### Zirconium-doped crystals and their calculated change in volume per atom, distance to the site's neighbours and substitution energy

The table lists the change in volume per atom, distance to the site's neighbours and substitution energy of 21 zirconium-doped crystals. All values were calculated with PET-MAD-S 1.6 in UPET 0.3.1.

| crystal | crystal structure | defect | change in volume (%) | mean distance to neighbours (Å) | substitution energy (eV) |
|---|---|---|---|---|---|
| Ta2NbN3 | P-6 | Zr-doped, cell of 36 atoms | 0.533 | 2.09 | -0.65 |
| ScAlN2 | R-3m | Zr-doped, +2% biaxial strain in the (0001) plane, cell of 32 atoms | 0.485 | 2.20 | 0.58 |
| HfTi2N3 | I4/mmm | Zr-doped, cell of 30 atoms | 0.343 | 2.21 | 0.16 |
| TiTaNb2N4 | P3m1 | Zr-doped, cell of 32 atoms | 0.843 | 2.23 | -1.11 |
| Sc3In2N5 | C2/m | Zr-doped, cell of 30 atoms | 0.962 | 2.24 | 0.17 |
| Hf2TaNbN4 | P3m1 | Zr-doped, cell of 32 atoms | 0.761 | 2.26 | -1.38 |
| HfTa2Nb3N6 | Amm2 | Zr-doped, cell of 24 atoms | 0.895 | 2.27 | -1.33 |
| Ta3Mo2C5 | C2/m | Zr-doped, cell of 30 atoms | 0.834 | 2.28 | -0.80 |
| Hf2Ta2CN3 | P-6m2 | Zr-doped, cell of 32 atoms | 0.233 | 2.30 | -0.12 |
| TiTa3C3 | R3m | Zr-doped, cell of 28 atoms | 1.209 | 2.30 | -0.24 |
| Hf4TiC2N3 | R3m | Zr-doped, cell of 30 atoms | 0.328 | 2.33 | 0.12 |
| Hf2Sn2TeS7 | Cm | Zr-doped, cell of 24 atoms | 0.426 | 2.58 | -0.08 |
| Ti3Se4 | P6_3/m | Zr-doped, cell of 28 atoms | 1.794 | 2.68 | -0.36 |
| Ru | hcp | Zr-doped, cell of 36 atoms | 1.386 | 2.74 | -0.53 |
| NbSi2 | P6_422 | Zr-doped, cell of 27 atoms | 1.450 | 2.75 | 0.16 |
| TiSi | Cmmm | Zr-doped, cell of 32 atoms | 1.539 | 2.85 | 0.17 |
| YRh3B | Pm-3m | Zr-doped, cell of 35 atoms | -0.695 | 2.88 | -0.17 |
| ScAl | CsCl type | Zr-doped, cell of 32 atoms | -0.041 | 2.92 | 0.25 |
| TiAg | P4/nmm | Zr-doped, cell of 32 atoms | 1.215 | 2.94 | 0.18 |
| TaV2 | cubic Laves | Zr-doped, cell of 24 atoms | 1.315 | 3.02 | 0.67 |
| YIr2Si2 | P4/nmm | Zr-doped, cell of 30 atoms | -0.925 | 3.14 | 0.75 |

No crystal in the table has a change in volume per atom above that of Zr-doped Ti3Se4, which is 1.794 %. None has a change in volume per atom below that of Zr-doped YIr2Si2, which is -0.925 %. The change in volume per atom does not follow the substitution energy in any clear way here. These defects are uncharged. Their energies refer to atoms exchanged with the pure elements.